**Minimum optical phonon frequency, bulk modulus and formation energy computed for crystals of space group Pm**

The table lists the minimum optical phonon frequency, bulk modulus and formation energy of 17 crystals of space group Pm. All values were calculated with PET-MAD-S 1.6+D3(BJ) in UPET 0.3.1.

```
crystal      min. optical phonon at Γ (cm⁻¹)  bulk modulus (GPa)  formation energy (eV/atom)
ZrHfSeS3                                66.2                  35                     -1.8121
AlIn5P6                                 50.0                  69                     -0.4096
In3SbAsP                                33.7                  55                     -0.2812
BiSb3Te6                                40.5                  28                     -0.1906
ZrHf3Te3Se5                             19.3                  30                     -1.3511
Mg3Cd5Te8                               28.5                  39                     -0.7427
Hf4TeSe6S                               19.1                  32                     -1.5207
Ga4In4Se7S                              19.3                  32                     -0.6747
GaIn3TeSe3                              38.6                  28                     -0.5928
In4Te2SeS                               36.7                  28                     -0.5573
Bi3SbTe3Se3                             37.2                  32                     -0.3073
ZrHf3Se2S6                              22.0                  35                     -1.8116
Ga4Tl4Se7S                              17.8                  30                     -0.4779
Zr3SnSe6S2                              24.3                  34                     -1.3385
GaIn3Se4                                40.3                  31                     -0.6619
ScSb3Te4Se2                             39.8                  27                     -0.5683
Hg4Se3S                                 15.0                  51                     -0.2479
```

The table shows no clear relation between the formation energy and the minimum optical phonon frequency.